# Maximum shift of a host atom, density of states near the Fermi level, outward shift of the neighbours and defect formation energy of point defects in crystals that contain osmium

For 6 point defects in crystals that contain osmium, I computed the maximum shift of a host atom, density of states near the Fermi level, outward shift of the neighbours and defect formation energy with the unnamed code at the r2SCAN level, and the results are collected in the following table.

| crystal | crystal structure | defect | max. shift of a host atom (Å) | DOS within 0.4 eV of the Fermi level (states/eV per atom) | mean outward shift of neighbours (Å) | defect formation energy (eV) |
|---|---|---|---|---|---|---|
| OsMo3 | Pm-3n | Os-on-Mo antisite, cell of 32 atoms | 0.03 | 0.91 | 0.0 | 0.331 |
| Al13Os4 | C2/m | Os-on-Al antisite (site 5 of 7), cell of 34 atoms | 0.14 | 0.22 | 0.0 | 0.733 |
| Pt4Os | R-3m | Pt vacancy (next to 12 Pt), cell of 34 atoms | 0.06 | 1.08 | 0.0 | 0.909 |
| LaOs4As12 | Im-3 | Os-on-As antisite, cell of 34 atoms | 0.15 | 0.19 | -0.1 | 2.512 |
| Os | hcp | Os vacancy, cell of 35 atoms | 0.03 | 0.62 | 0.0 | 3.143 |
| CsOs2O6 | Fd-3m | Cs vacancy, cell of 35 atoms | 0.14 | 0.59 | 0.0 | 4.123 |

The density of states near the Fermi level ranges from 0.19 states/eV per atom for the Os-on-As antisite in LaOs4As12 to 1.08 states/eV per atom for the Pt vacancy in Pt4Os. As a tendency, the maximum shift of a host atom and the density of states near the Fermi level run in opposite directions: the crystals whose maximum shift of a host atom is larger mostly have a density of states near the Fermi level that is lower. The Pt vacancy in Pt4Os does not fit this tendency: its maximum shift of a host atom is larger than that of the Os vacancy in Os (0.06 Å against 0.03 Å), yet its density of states near the Fermi level is higher (1.08 states/eV per atom against 0.62 states/eV per atom).

The defect energies are for neutral defects, with atoms exchanged with the pure elements.